We calculated the maximum shift of a host atom, maximum gap near the Fermi level and defect formation energy for 12 point defects in crystals that contain nitrogen using PBEsol in the unnamed plane-wave code, and the results are gathered in the table.

<table>
<tr><th>crystal</th><th>crystal structure</th><th>defect</th><th>max. shift of a host atom (Å)</th><th>max. gap near the Fermi level (eV)</th><th>defect formation energy (eV)</th></tr>
<tr><td>Sc3GaN4</td><td>P4/mmm</td><td>Ga-on-Sc antisite (site 2 of 2), cell of 32 atoms</td><td>0.03</td><td>0.47</td><td>4.29</td></tr>
<tr><td>GaAlN2</td><td>Cm</td><td>H interstitial, −1% biaxial strain in the (11-20) plane, cell of 33 atoms</td><td>0.52</td><td>2.22</td><td>3.16</td></tr>
<tr><td>Sc3Ga2InN6</td><td>Cm</td><td>In-on-Sc antisite (site 2 of 3), cell of 24 atoms</td><td>0.06</td><td>1.76</td><td>4.72</td></tr>
<tr><td>HC2N3</td><td>Cmc2_1</td><td>Li interstitial, cell of 73 atoms</td><td>0.81</td><td>4.07</td><td>2.91</td></tr>
<tr><td>ScAlN2</td><td>Pmmm</td><td>N vacancy (next to 2 Al and 4 Sc), +1.6% biaxial strain in the (100) plane, cell of 63 atoms</td><td>0.13</td><td>0.32</td><td>3.46</td></tr>
<tr><td>Al2GaInN4</td><td>Cm</td><td>Ga vacancy (site 1 of 2), cell of 31 atoms</td><td>0.32</td><td>0.85</td><td>7.43</td></tr>
<tr><td>Mg2SiSnN4</td><td>Pc</td><td>N vacancy (site 1 of 4), cell of 31 atoms</td><td>0.18</td><td>1.23</td><td>4.80</td></tr>
<tr><td>B6PN5</td><td>P31m</td><td>N interstitial, cell of 37 atoms</td><td>0.59</td><td>2.21</td><td>5.78</td></tr>
<tr><td>ScAl2InN4</td><td>P3m1</td><td>In-on-Sc antisite, cell of 32 atoms</td><td>0.11</td><td>1.40</td><td>3.64</td></tr>
<tr><td>Sn3N4</td><td>P31c</td><td>N vacancy (site 2 of 4), cell of 27 atoms</td><td>0.11</td><td>0.93</td><td>1.21</td></tr>
<tr><td>CsCN</td><td>Amm2</td><td>C interstitial, cell of 37 atoms</td><td>1.03</td><td>2.59</td><td>0.40</td></tr>
<tr><td>AlGa3In4N8</td><td>Cm</td><td>N vacancy (site 2 of 8), cell of 31 atoms</td><td>0.24</td><td>1.16</td><td>1.27</td></tr>
</table>

There is a general tendency for a larger maximum gap near the Fermi level to go with a larger maximum shift of a host atom. Do not expect it to hold for every pair. Compare the In-on-Sc antisite in Sc3Ga2InN6 with the Ga vacancy in Al2GaInN4. The maximum gap near the Fermi level is 1.76 eV for the In-on-Sc antisite in Sc3Ga2InN6 and 0.85 eV for the Ga vacancy in Al2GaInN4, so the In-on-Sc antisite in Sc3Ga2InN6 has the larger maximum gap near the Fermi level. Even so, its maximum shift of a host atom is smaller: 0.06 Å against 0.32 Å. Of all entries, the Li interstitial in HC2N3 has the largest maximum gap near the Fermi level (4.07 eV) and the N vacancy in ScAlN2 has the smallest maximum gap near the Fermi level (0.32 eV).

All defects here carry no charge. Their energies refer to atoms exchanged with the pure elements.